The table covers 13 crystals that contain iridium. Each row gives the volume per atom, density of states near the Fermi level and formation energy as calculated with AM05 in VASP.

```
crystal,volume per atom (Å³),DOS within 0.2 eV of the Fermi level (states/eV per atom),formation energy (eV/atom)
LaIrGe (I4_1md),22.106,0.538,-0.7973
Al6CoIr3 (P3m1),14.932,0.575,-0.6442
Ir3Pb (Cu3Au type),15.857,1.283,0.4661
Ti5Ir3 (P4/mmm),14.781,0.678,-0.7290
AlCuIr (P3m1),13.367,0.437,-0.1967
TaNbIrRu5 (Pmm2),14.263,1.024,-0.2485
TiAlCuIr (F-43m),13.731,0.841,-0.6443
Al4Ni3Cu2Ir (P3m1),13.523,0.511,-0.3605
FeIr2Sn3 (Cmmm),18.730,0.909,-0.1354
LaIrSi3 (I4mm),17.664,0.322,-0.9308
CdIrSi3 (I4mm),16.123,0.382,-0.1893
NiPtIr2Si4 (Pm),13.734,0.230,-0.7421
ScIrSi3 (I4mm),15.974,0.316,-0.6961
```

In this table the formation energy and the volume per atom show no clear relation. Of all entries, LaIrGe has the largest volume per atom (22.106 Å³), while the volume per atom of AlCuIr is smallest (13.367 Å³). The calculations do not settle whether each of these crystals can be made. Some are paper structures only.